# A computational survey of volume per atom and density in crystals of space group C2/m

The volume per atom and density of 14 crystals of space group C2/m were determined by LDA calculations in CP2K and are presented below. The mean atomic mass is fixed by the chemical formula and therefore does not depend on the calculations.

```
crystal,volume per atom (Å³),mean atomic mass (u),density (g/cm³)
Bi,31.813,208.98,10.9
MnBiTe3,28.879,129.34,7.4
CdSn2PbS4,22.691,85.66,6.3
NiPS3,16.963,37.17,3.6
MgVS2,15.758,34.84,3.7
Si3C,14.477,24.07,2.8
V2SeS,13.720,53.23,6.4
Y6ScGaN8,13.024,47.51,6.1
Y6ScAlN8,12.877,44.84,5.8
YSc2InN4,12.017,43.71,6.0
B2PN,11.904,16.65,2.3
AlInCu2Sn2O8,11.555,45.31,6.5
Y2Sc3AlN6,11.503,35.31,5.1
Y2ScAl2N5,11.434,34.68,5.0
```

In general, the mean atomic mass is higher where the density is higher, although the relation is not strict. A counterexample is given by AlInCu2Sn2O8 and CdSn2PbS4. With a density of 6.5 g/cm³, AlInCu2Sn2O8 exceeds CdSn2PbS4 (6.3 g/cm³) in this respect, but its mean atomic mass, 45.31 u, is lower than the 85.66 u found for CdSn2PbS4.

That CdSn2PbS4 is less dense than AlInCu2Sn2O8 while having heavier atoms is explained entirely by its larger volume per atom, which is 22.691 Å³ for CdSn2PbS4 and 11.555 Å³ for AlInCu2Sn2O8. The highest density in the table, 10.9 g/cm³, belongs to Bi, and the lowest, 2.3 g/cm³, to B2PN.